### Change in volume per atom, maximum atomic spin moment and gap between filled and empty levels of point defects in crystals that contain tin

What follows is a table of change in volume per atom, maximum atomic spin moment and gap between filled and empty levels for 7 point defects in crystals that contain tin, computed with PBE in the unnamed plane-wave code.

<table>
<tr><th>crystal</th><th>crystal structure</th><th>defect</th><th>change in volume (%)</th><th>max. spin moment of an atom (μB)</th><th>gap between filled and empty levels (eV)</th></tr>
<tr><td>Ti3Sn3N8</td><td>P-6</td><td>6.25% C</td><td>1.391</td><td>0.3</td><td>0.47</td></tr>
<tr><td>Mg2SnO4</td><td>Imma</td><td>Al-doped, cell of 28 atoms</td><td>-3.028</td><td>0.2</td><td>0.00</td></tr>
<tr><td>Cs2SnI3Br3</td><td>Fmm2</td><td>Te-doped, cell of 36 atoms</td><td>0.444</td><td>0.4</td><td>0.23</td></tr>
<tr><td>Cd2SnO4</td><td>Pbam</td><td>Cu-doped, cell of 28 atoms</td><td>-1.007</td><td>0.5</td><td>0.00</td></tr>
<tr><td>Na2CoSnO4</td><td>C2/m</td><td>Al-doped, cell of 32 atoms</td><td>-0.773</td><td>2.3</td><td>0.00</td></tr>
<tr><td>SnO2</td><td>P3_121</td><td>11.1% Ga</td><td>-2.480</td><td>0.2</td><td>0.06</td></tr>
<tr><td>Ba2TiSnO6</td><td>Pmm2</td><td>Fe-doped, cell of 40 atoms</td><td>0.296</td><td>2.8</td><td>0.91</td></tr>
</table>

As a rough guide, the crystals whose gap between filled and empty levels is larger are mostly also the ones whose change in volume per atom is larger. The tendency does not hold for SnO2 with 11.1% Ga and Al-doped Na2CoSnO4. Although SnO2 with 11.1% Ga has a larger gap between filled and empty levels (0.06 eV against 0.00 eV), its change in volume per atom (-2.480 %) is smaller than that of Al-doped Na2CoSnO4 (-0.773 %).